Computed mean nearest-neighbour distance and density of crystals of space group I4/m

For 12 crystals of space group I4/m, the mean nearest-neighbour distance and density given here were obtained from calculations with SevenNet-l3i5, performed in SevenNet. The column for mean atomic mass is derived from the composition of each crystal rather than from the calculations.

```
crystal    mean nearest-neighbour distance (Å)  density (g/cm³)  mean atomic mass (u)
Ca2TaAlO6                               2.0327              5.6                    38
La2ScAlO6                               2.0526              6.0                    45
Sr2LiReO6                               2.0625              6.1                    46
Sr2CuWO6                                2.0973              6.6                    52
Mg4VO5                                  2.1168              3.8                    23
TaPb2BiO6                               2.1699              9.7                    90
Sr2HfNbO6                               2.1803              6.6                    54
Sr2HfSnO6                               2.1894              6.8                    57
HfSnPb2O6                               2.2053              9.5                    81
CsRb2ScF6                               2.3006              3.6                    46
Ir4W                                    2.7242             21.4                   191
CdSn4Se5                                2.9154              6.1                    98
```

Among the crystals in the table, CdSn4Se5 has the largest mean nearest-neighbour distance, at 2.9154 Å, and Ca2TaAlO6 has the smallest mean nearest-neighbour distance, at 2.0327 Å. As a rule, though with some deviations, the crystals whose mean atomic mass is higher are also those whose mean nearest-neighbour distance is larger. A counterexample is provided by TaPb2BiO6 and CsRb2ScF6. With a mean atomic mass of 90 u, TaPb2BiO6 exceeds the 46 u of CsRb2ScF6 in this respect, yet its mean nearest-neighbour distance is smaller: 2.1699 Å, as opposed to 2.3006 Å for CsRb2ScF6.

Calculations of this kind do not establish whether all of these crystals can be synthesized, and some of them exist only as theoretical structures.